# Results for crystals of three elements: minimum optical phonon frequency, band gap and bulk modulus

Below are calculated minimum optical phonon frequency, band gap and bulk modulus for 9 crystals of three elements. The values come from PBE calculations run in VASP. The mean atomic mass follows directly from the composition and is not a calculated quantity.

```
crystal     structure  min. optical phonon at Γ (cm⁻¹)  band gap (eV)  bulk modulus (GPa)  mean atomic mass (u)
CoMoSi   half-Heusler                           260.84          0.000               205.5                 60.99
SnSiO4       I4_1/amd                           132.89          1.936               186.1                 35.13
PdPtSi   half-Heusler                           170.85          0.000               183.9                109.86
GaMoSi         P3_212                           108.67          0.000               176.7                 64.59
BaBe3O4         P-62c                            88.15          4.319               132.3                 28.55
Al4InP5           R3m                            53.41          1.169                77.4                 37.76
Ga6AsP5            C2                            89.66          1.322                73.7                 54.01
B2TeS2         I4_1md                            90.36          1.807                67.3                 42.67
ZnCd3N          Pm-3m                           −39.48          0.000                60.2                 83.32
```

The highest minimum optical phonon frequency belongs to CoMoSi and the lowest minimum optical phonon frequency to ZnCd3N. The minimum optical phonon frequency follows the bulk modulus in most cases: a higher bulk modulus, a higher minimum optical phonon frequency. BaBe3O4 and B2TeS2 do not follow this: BaBe3O4 has the higher bulk modulus (132.3 GPa against 67.3 GPa), but its minimum optical phonon frequency is lower (88.15 cm⁻¹ against 90.36 cm⁻¹). The 4 crystals that contain silicon have a mean minimum optical phonon frequency of 168.31 cm⁻¹. For the others, the mean is 56.42 cm⁻¹.

Phonon table: negative frequencies are imaginary and show that the structure is not stable in this form.